### Mean nearest-neighbour distance and surface energy for a set of films with (11-20) faces

In this table, 14 films with (11-20) faces appear with their mean nearest-neighbour distance and surface energy. None of the numbers were measured. All were calculated with SevenNet-l3i5 in SevenNet 0.13.0.

| crystal | crystal structure | film | mean nearest-neighbour distance (Å) | surface energy (J/m²) |
|---|---|---|---|---|
| MgZn3O4(11-20) | R3m | 6.5 Å | 1.9276 | 1.0 |
| NaCrS2(11-20) | R-3m | 3.5 Å | 2.4087 | 0.4 |
| AlGa2As3(11-20) | P3m1 | 6.1 Å | 2.4603 | 0.6 |
| AgSnBi(11-20) | R-3m | 4.5 Å | 2.8641 | 0.3 |
| TaWN2(11-20) | P3m1 | 6.1 Å | 1.9825 | 1.0 |
| HfWN2(11-20) | P-6m2 | 8.9 Å | 2.1172 | 1.4 |
| SnPbTeS(11-20) | R3m | 4.3 Å | 2.7532 | 0.1 |
| GaAlAs2(11-20) | R3m | 4.0 Å | 2.4264 | 0.5 |
| SnPbSe2(11-20) | R-3m | 17.3 Å | 2.8712 | 0.2 |
| Al2GaAs2P(11-20) | P3m1 | 5.9 Å | 2.4040 | 0.7 |
| TiTaC2(11-20) | R-3m | 4.6 Å | 2.1521 | 3.2 |
| Y2ScInN4(11-20) | R-3m | 5.0 Å | 2.1843 | 2.0 |
| In2SbP(11-20) | R-3m | 4.0 Å | 2.6609 | 0.3 |
| In3Sb2As(11-20) | P3m1 | 4.5 Å | 2.7572 | 0.3 |

At the top end of the mean nearest-neighbour distance range stands SnPbSe2(11-20) with 2.8712 Å. The bottom end is MgZn3O4(11-20) with 1.9276 Å. Crystals with a larger mean nearest-neighbour distance mostly have a lower surface energy, though not every pair follows this.

Not every pair follows this. TiTaC2(11-20) has a larger mean nearest-neighbour distance than MgZn3O4(11-20), 2.1521 Å against 1.9276 Å, yet its surface energy is higher: 3.2 J/m² against 1.0 J/m². HfWN2(11-20) and TiTaC2(11-20) have nearly the same mean nearest-neighbour distance (2.1172 Å and 2.1521 Å) but clearly different surface energy: 1.4 J/m² against 3.2 J/m².